Comparison of mean nearest-neighbour distance and degree of spin polarisation near the Fermi level across crystals of space group I-4m2 that contain arsenic

This page collects the mean nearest-neighbour distance and degree of spin polarisation near the Fermi level of 6 crystals of space group I-4m2 that contain arsenic, as calculated with PBEsol in VASP 6.6.1.

| crystal | mean nearest-neighbour distance (Å) | degree of spin polarisation (%) |
|---|---|---|
| SrLiMnAs2 | 2.6427 | 14.6 |
| BaCoPtAs2 | 2.6190 | 8.2 |
| BaCoPdAs2 | 2.6158 | 7.5 |
| RbMn2AsSe | 2.5799 | 24.4 |
| BaCoNiAs2 | 2.5274 | 15.9 |
| CaMnFeAs2 | 2.4893 | 41.7 |

The mean nearest-neighbour distance ranges from 2.4893 Å for CaMnFeAs2 up to 2.6427 Å for SrLiMnAs2. Broadly speaking, crystals whose degree of spin polarisation near the Fermi level is higher mostly have a smaller mean nearest-neighbour distance.

Comparing SrLiMnAs2 and BaCoPdAs2 shows an exception. The degree of spin polarisation near the Fermi level is higher for SrLiMnAs2 (14.6 %) than for BaCoPdAs2 (7.5 %). The mean nearest-neighbour distance, however, is larger for SrLiMnAs2 (2.6427 Å) than for BaCoPdAs2 (2.6158 Å). The series BaCoNiAs2 2.5274 Å, BaCoPdAs2 2.6158 Å, BaCoPtAs2 2.6190 Å changes a single element down a group, and the mean nearest-neighbour distance rises with each step.